**Maximum atomic spin moment and gap between filled and empty levels for a set of nitrogen interstitials**

This section reports the maximum atomic spin moment and gap between filled and empty levels of 14 nitrogen interstitials. The values were computed at the r2SCAN level using the unnamed plane-wave code.

```
crystal,crystal structure,defect,max. spin moment of an atom (μB),gap between filled and empty levels (eV)
Li2PNO2,Cmc2_1,"N interstitial, cell of 49 atoms",0.21,1.519
Al2GaInN4,P-42m,"N interstitial, cell of 65 atoms",0.24,1.422
HC2N3,Cmc2_1,"N interstitial, cell of 49 atoms",0.28,1.337
NaNO3,R-3c,"N interstitial, cell of 31 atoms",0.21,1.335
Si5GeN8,R-3m,"N interstitial, cell of 29 atoms",0.32,1.255
CrAl3Cd2S8,R-3m,"N interstitial, cell of 29 atoms",2.71,1.248
LiNO3,R-3c,"N interstitial, cell of 31 atoms",0.19,1.171
AlN,wurtzite,"N interstitial, cell of 49 atoms",0.30,1.068
ScGa5N6,R3,"N interstitial, cell of 25 atoms",0.32,0.714
ScInN2,Cm,"N interstitial, cell of 37 atoms",0.19,0.674
Sc3AlIn2N6,P31m,"N interstitial, cell of 37 atoms",0.22,0.651
MnS,I-4m2,"N interstitial, cell of 33 atoms",4.13,0.286
YSc3AlN5,Cm,"N interstitial, cell of 51 atoms",0.14,0.221
RuAs2,Pnnm,"N interstitial, cell of 25 atoms",0.27,0.000
```

The gap between filled and empty levels and the maximum atomic spin moment appear to vary independently of each other within this set. The gap between filled and empty levels ranges from 0.000 eV for the N interstitial in RuAs2 to 1.519 eV for the N interstitial in Li2PNO2. The N interstitial in Si5GeN8 and the N interstitial in CrAl3Cd2S8 have nearly the same gap between filled and empty levels, at 1.255 eV and 1.248 eV. Their maximum atomic spin moments, however, differ clearly: 0.32 μB and 2.71 μB. Among the 3 entries that contain oxygen, the mean gap between filled and empty levels is 1.342 eV. Among the other entries, it is 0.807 eV.